# Results for crystals that contain silver: band gaps

VASP 6.6.1 was used with SCAN to calculate the band gaps of 18 crystals that contain silver. The table gives the results. The geometries were not relaxed in these runs. They had been relaxed with PBEsol before. The mean atomic mass was worked out from the formula. The calculations did not produce it.

```
crystal     structure  mean atomic mass (u)  band gap (eV)
Zn2GaAgS4      Pmn2_1                  54.6           2.06
AgTcO4         I4_1/a                  44.8           1.52
AgHg2F3         P-3m1                  94.3           0.00
KLiAgI3          Pmm2                  89.1           3.02
AgCl        rock salt                  71.7           1.34
Ag3PS3            R3c                  64.4           1.31
BaAgAs       P6_3/mmc                 106.7           0.20
K2GaAgF6        Fm-3m                  37.0           2.54
TaNbAg2O6         R-3                  58.6           1.70
Ag2AuSn          Pmm2                 132.9           0.00
CuAg2Sn        Pmn2_1                  99.5           0.00
GaAgTeO           R3m                  80.3           0.00
AlAg2Ir2As       P4mm                 117.0           0.00
AlCuAg2          P3m1                  76.6           0.00
Ag2PtH2          Immm                  82.6           0.00
Al2CuAgCl8        P-4                  42.4           2.82
Eu2CuAgAs2      P-6m2                 104.2           0.00
Cs2AgBiCl6      Fm-3m                  79.5           1.92
```

Crystals with a larger band gap mostly have a lower mean atomic mass. KLiAgI3 and AgTcO4 break the tendency. With 3.02 eV, the band gap of KLiAgI3 is larger than the 1.52 eV of AgTcO4. Its mean atomic mass, 89.1 u, is higher than the 44.8 u of AgTcO4. Another counterexample is BaAgAs compared with GaAgTeO. BaAgAs has the larger band gap (0.20 eV vs. 0.00 eV). Its mean atomic mass is higher (106.7 u vs. 80.3 u). The mean band gap is 2.03 eV for the 3 crystals that contain chlorine. It is 0.82 eV for the remaining ones.